# On the distance to the site's neighbours and change in volume per atom of point defects in crystals that contain silicon

Calculations with PET-OMat-S in UPET provide the distance to the site's neighbours and change in volume per atom of the 11 point defects in crystals that contain silicon gathered in the table below.

| crystal | crystal structure | defect | mean distance to neighbours (Å) | change in volume (%) |
|---|---|---|---|---|
| TiPdSi2 | P2_1/m | 6.25% Sn | 2.83 | 2.335 |
| ZrHf4Ti2IrSi8 | Pm | Al-doped, cell of 32 atoms | 2.70 | 0.578 |
| K2CdSiSe4 | I-4 | In-doped, cell of 32 atoms | 2.68 | 0.780 |
| Zr4Co7Si6 | Im-3m | Pt-doped, cell of 34 atoms | 2.60 | 1.138 |
| Si6Ge | Cm | Sb-doped, cell of 28 atoms | 2.59 | 1.536 |
| Si7Ge5 | R3 | Sn-doped, cell of 24 atoms | 2.58 | 2.005 |
| CdSiAs2 | I-42d | 10% Ga | 2.56 | -0.564 |
| Si3Ge5 | Cm | 16.7% P | 2.44 | 0.226 |
| Si2GeC | Pmc2_1 | 25% P | 2.33 | -1.456 |
| CdSiO3 | R32 | Zn-doped, cell of 40 atoms | 1.92 | -1.044 |
| ZrHfSi2O8 | I-4m2 | 16.7% B | 1.51 | -1.568 |

The largest distance to the site's neighbours in the table belongs to TiPdSi2 with 6.25% Sn and the smallest to ZrHfSi2O8 with 16.7% B, the two values being 2.83 Å and 1.51 Å. Comparing the change in volume per atom with the distance to the site's neighbours, one finds that the two mostly rise together, a larger change in volume per atom going with a larger distance to the site's neighbours in most of the table. A departure from this tendency is seen for Sn-doped Si7Ge5 and Al-doped ZrHf4Ti2IrSi8. Of the two, Sn-doped Si7Ge5 has the larger change in volume per atom, 2.005 % compared with 0.578 %, whereas its distance to the site's neighbours, 2.58 Å, is smaller than the 2.70 Å of Al-doped ZrHf4Ti2IrSi8.